The mean nearest-neighbour distance and formation energy below were calculated for 8 crystals of space group I4/mmm with MACE-MPA-0, using MACE 0.3.16.

```
crystal        mean nearest-neighbour distance (Å)  formation energy (eV/atom)
InCu2                                       2.6397                        0.04
FeCo2Ni2                                    2.4705                        0.01
LiCu2P2                                     2.3969                       −0.33
Al2Ni                                       2.5393                       −0.38
KNaLa2Sn4O12                                2.2009                       −2.25
Y2BiO2                                      2.5051                       −2.77
HfNb2O6                                     2.1837                       −2.84
Sr4Sc2TaNbO12                               2.1548                       −3.24
```

- The mean nearest-neighbour distance is largest for InCu2, at 2.6397 Å, and smallest for Sr4Sc2TaNbO12, at 2.1548 Å.
- As formation energy rises, mean nearest-neighbour distance mostly rises too.
- Compare FeCo2Ni2 with Al2Ni. With 0.01 eV/atom, FeCo2Ni2 has the higher formation energy (against −0.38 eV/atom), yet its mean nearest-neighbour distance of 2.4705 Å is smaller than the 2.5393 Å of Al2Ni.